Electron affinity, ionisation energy and band gap for films that contain sulfur

Below are the electron affinity, ionisation energy and band gap of 6 films that contain sulfur, as calculated using PBEsol in GPAW. Relaxed structures from PBE served as the starting point for these calculations.

```
crystal            crystal structure                    film  electron affinity (eV)  ionisation energy (eV)  band gap (eV)
Be2Cd2TeS3(11-20)               P3m1                   5.9 Å                     3.7                     5.6           1.90
Cd2TeS(11-20)                    R3m                   6.7 Å                     4.1                     5.6           1.45
PtS(101)                    P4_2/mmc                  18.3 Å                     5.2                     5.5           0.22
Mg3TeSeS(11-20)                 P3m1                   6.4 Å                     3.4                     5.7           2.28
Ge3SO5(001)                        –  11 Å, S at the surface                     5.1                     6.6           1.59
Cd3TeSeS(010)                   Imm2                   6.6 Å                     4.2                     5.4           1.18
```

The highest ionisation energy belongs to Ge3SO5(001) (6.6 eV) and the lowest to Cd3TeSeS(010) (5.4 eV). There is a general tendency for the band gap to be larger where the ionisation energy is higher. This does not hold for every pair. PtS(101) has the higher ionisation energy (5.5 eV against 5.4 eV for Cd3TeSeS(010)), yet its band gap is smaller: 0.22 eV against 1.18 eV. The 3 crystals that contain cadmium have a mean ionisation energy of 5.5 eV, against 5.9 eV for the remainder.